Computed band gap and effective electron mass across crystals that contain lead

I run LDA (VWN) calculations in FLEUR for 6 crystals that contain lead, and the table shows the resulting band gap and effective electron mass. I relaxed the crystal structures beforehand with r2SCAN, a different method from the one behind these values. The column with the mean atomic mass needs no calculation beyond the formula.

| crystal | structure | mean atomic mass (u) | band gap (eV) | electron mass (mₑ) |
|---|---|---|---|---|
| CsPbI3 | cubic perovskite | 144.2 | 1.314 | 0.163 |
| CdPbSe2 | R-3m | 119.4 | 0.308 | 0.189 |
| CsPbBr3 | cubic perovskite | 116.0 | 1.527 | 0.202 |
| SiPb2O4 | I4/mmm | 72.4 | 1.100 | 0.323 |
| Ba2ZrPbO6 | Fm-3m | 66.9 | 2.247 | 0.375 |
| HfAl2PbO6 | P4/mmm | 53.6 | 2.140 | 0.488 |

Sorted by effective electron mass, the crystals come out in exactly the reverse order of the sorting by mean atomic mass, with no exception. HfAl2PbO6 has the largest effective electron mass in the table, 0.488 mₑ, and CsPbI3 the smallest, 0.163 mₑ. Of the crystals in the table, 3 contain oxygen. Their mean effective electron mass is 0.395 mₑ, against 0.185 mₑ for the others.